The table covers 9 crystals of two elements. For each one it lists the transverse speed of sound, density and elastic constant C11, as calculated in UPET 0.3.1 with PET-OMat-S.

```
crystal    structure  transverse speed of sound (km/s)  density (g/cm³)  C11 (GPa)
MoPb2         P6_222                             1.643           12.531      118.5
ZrAg5          F-43m                             2.061            9.265      136.1
Li2Pt         P6/mmm                             1.895            8.555       99.4
ScBi       rock salt                             1.843            7.654      123.8
Ga3Ge2        P4/mbm                             1.707            5.857       81.6
LaY2           P-6m2                             1.790            5.096       52.3
MoO3          P4/nmm                             3.867            4.094      262.2
BaAl2    cubic Laves                             3.049            4.080       92.1
CaB6           Pm-3m                             5.707            2.446      402.8
```

Of all the crystals listed, MoPb2 has the highest density (12.531 g/cm³) and CaB6 the lowest (2.446 g/cm³). A higher transverse speed of sound usually goes with a lower density in this table. This is a tendency, and it has exceptions. A counterexample is ZrAg5, which has a higher transverse speed of sound than Ga3Ge2 (2.061 km/s against 1.707 km/s) and still a density that is higher (9.265 g/cm³ against 5.857 g/cm³).